**On the elastic constant C44, elastic constant C13, elastic constant C11 and Young's modulus of crystals that contain boron**

The elastic constant C44, elastic constant C13, elastic constant C11 and Young's modulus of 16 crystals that contain boron were calculated with PBEsol by means of the unnamed code. The values are reported in the table below.

```
crystal    structure  C44 (GPa)  C13 (GPa)  C11 (GPa)  Young's modulus (GPa)
B3Sb2As         P3m1      79.81       28.7      254.9                  227.3
Ti2InB      P6_3/mmc      68.26       54.0      216.5                  177.9
BaSc2B2O7        R32       7.16       59.1      115.5                   44.9
GaB2P3          P3m1      78.93       60.2      232.5                  213.3
B3AsPN          P3m1     132.96       63.9      293.4                  271.6
InBPN            R3m      52.28       64.5      247.7                  191.8
GaBP2          P-4m2     100.53       73.2      233.3                  202.6
GaCu2BS4       I-42m      62.16       85.4      147.1                  122.4
AgBS2          I-42d      16.01       88.2      154.2                   68.7
ThB2C           R-3m      94.44      101.0      421.5                  317.1
SrPt6B2       P6/mmm      17.37      102.0      268.5                  127.8
YSc2BN4       I4/mmm      72.94      104.6      253.5                  240.4
LiAgB2O4         I-4      71.19      144.2      303.1                  199.1
Mo2BAs         P-6m2     192.19      179.1      349.9                  348.3
WB3             R-3m     277.82      179.6      651.7                  582.0
W2SiB          P-6m2     204.81      199.7      314.7                  238.5
```

The elastic constant C11 tends to be higher where the elastic constant C13 is higher. An exception is provided by GaCu2BS4 and B3Sb2As. The elastic constant C13 is higher for GaCu2BS4, at 85.4 GPa compared with 28.7 GPa, yet the elastic constant C11 of GaCu2BS4 is lower, at 147.1 GPa compared with 254.9 GPa. The 4 crystals that contain phosphorus have a mean elastic constant C13 of 65.5 GPa, while the mean for the remaining crystals is 110.5 GPa. The values of the elastic constant C13 extend from 28.7 GPa, obtained for B3Sb2As, up to 199.7 GPa, obtained for W2SiB.